We calculated the minimum direct gap, effective electron mass and effective hole mass of 6 crystals that contain magnesium with PBE+D3, running the calculations in CP2K. The table gathers the results. The structures used here were relaxed beforehand with PBE, another method. The mean atomic mass in the table is not a result of the calculations. It follows directly from the chemical formula.

| crystal | minimum direct gap (eV) | mean atomic mass (u) | electron mass (mₑ) | hole mass (mₑ) |
|---|---|---|---|---|
| Li2MgSi2O6 (R-3) | 3.9 | 17.30 | 0.45 | 2.7 |
| MgZnAl4O8 (F-43m) | 4.3 | 23.26 | 0.35 | 1.0 |
| BaMgC2O6 (R-3m) | 4.2 | 28.17 | 0.98 | 1.9 |
| Mg5SeS4 (R3m) | 2.5 | 32.87 | 0.23 | 0.7 |
| Mg2Zn5Te6S (R3m) | 0.7 | 83.80 | 0.15 | 0.3 |
| MgZnHgTe3 (P3m1) | 0.3 | 112.18 | 0.04 | 0.1 |

Of all the crystals listed, Li2MgSi2O6 has the largest effective hole mass and MgZnHgTe3 the smallest effective hole mass, with 2.7 mₑ and 0.1 mₑ. A crystal with a larger effective hole mass will, more often than not, also have a larger effective electron mass. The trend breaks for Li2MgSi2O6 and BaMgC2O6: Li2MgSi2O6 has a larger effective hole mass (2.7 mₑ, against 1.9 mₑ for BaMgC2O6), but the effective electron mass of Li2MgSi2O6 is smaller, at 0.45 mₑ against 0.98 mₑ. Averaged over the 3 crystals that contain oxygen, the effective hole mass is 1.9 mₑ, compared with 0.4 mₑ for the remaining crystals.